Calculated volume per atom and density of crystals of space group Cmme

For 13 crystals of space group Cmme we tabulate the volume per atom and density. These are computed results, obtained with PET-MAD-S 1.6 using UPET 0.3.1.

| crystal | volume per atom (Å³) | density (g/cm³) |
|---|---|---|
| Mg3AsP | 22.4 | 2.651 |
| Al4CuAg | 15.9 | 4.849 |
| Cd3AsP | 24.8 | 5.946 |
| Cu3AsP | 16.2 | 6.081 |
| Al4CuPt | 15.5 | 6.562 |
| Ti3TaZn2Si2 | 14.9 | 7.109 |
| Cd3BiAs | 28.7 | 7.185 |
| InSn | 26.7 | 7.274 |
| TiMo | 16.2 | 7.348 |
| InAuO | 20.2 | 9.000 |
| NbMo | 16.9 | 9.282 |
| AgMo | 16.6 | 10.218 |
| TaV | 15.9 | 12.086 |

For the volume per atom, the extremes are Cd3BiAs (28.7 Å³) and Ti3TaZn2Si2 (14.9 Å³), the former being the largest and the latter the smallest. Sorting the crystals by volume per atom does not bring any clear order to the density. In g/cm³, the density is 1.6605 times the mean atomic mass in u divided by the volume per atom in Å³. Compare TiMo and TaV: their volumes per atom are almost equal, at 16.2 Å³ and 15.9 Å³, whereas their densities differ markedly, at 7.348 g/cm³ and 12.086 g/cm³.